### Computed distance to the site's neighbours, density of states near the Fermi level and change in volume per atom for a set of point defects in crystals that contain lanthanum

Calculations with r2SCAN in VASP provided the distance to the site's neighbours, density of states near the Fermi level and change in volume per atom of 7 point defects in crystals that contain lanthanum, which are presented in the following table.

```
crystal,crystal structure,defect,mean distance to neighbours (Å),DOS within 0.4 eV of the Fermi level (states/eV per atom),change in volume (%)
LaCu2Ge2,I4/mmm,25% Si,2.3975,0.27,-1.463
LaC2,I4/mmm,"S-doped, cell of 24 atoms",1.7156,0.31,1.741
LaY3Se4,Pm-3m,12.5% Sr,2.9146,0.51,0.150
LaRhAs,I4_1md,10% Si,2.3167,0.55,-0.084
LaMg2Ni,Cmcm,16.7% Pd,2.8901,0.57,1.145
LaPt5,P6/mmm,25% Ba,3.4106,0.62,0.932
LaCeO2,R-3m,"Lu-doped, cell of 28 atoms",2.3129,1.09,-1.807
```

Among the crystals in the table, Lu-doped LaCeO2 has the highest density of states near the Fermi level, at 1.09 states/eV per atom, and LaCu2Ge2 with 25% Si has the lowest density of states near the Fermi level, at 0.27 states/eV per atom. Taken across the table, change in volume per atom and density of states near the Fermi level vary without any evident pattern between them.